For 10 crystals of space group P-6m2 that contain selenium I computed the lattice parameter a, maximum zone-centre phonon frequency without LO shift and band gap using LDA as implemented in CP2K 2026.2. The values are collected below.

```
crystal     a (Å)  max. phonon at Γ, no LO shift (cm⁻¹)  band gap (eV)
CrMoSe4      3.21                                   404          0.350
AlSe         3.70                                   463          1.098
GaSe         3.73                                   313          0.729
YHSe         3.76                                  1137          1.385
GaInSe2      3.85                                   298          0.405
InSe         3.98                                   231          0.188
In2TeSe      4.13                                   218          0.000
AlGaIn2Se6   4.15                                   359          0.000
CdSiSe2      4.33                                   337          0.000
Y2GaInSe6    4.38                                   257          0.000
```

Along AlSe 1.098 eV, GaSe 0.729 eV, InSe 0.188 eV, each step down the group lowers the band gap. As a rule, a larger lattice parameter a goes with a smaller band gap in this table.

An exception I find is YHSe, whose lattice parameter a (3.76 Å) is larger than that of CrMoSe4 (3.21 Å) while its band gap (1.385 eV) is larger than that of CrMoSe4 (0.350 eV). GaSe and YHSe are almost equal in lattice parameter a, at 3.73 Å and 3.76 Å. Their band gaps, 0.729 eV and 1.385 eV, are not. For the 5 entries that contain indium, the mean band gap comes to 0.119 eV, compared with 0.712 eV for all others.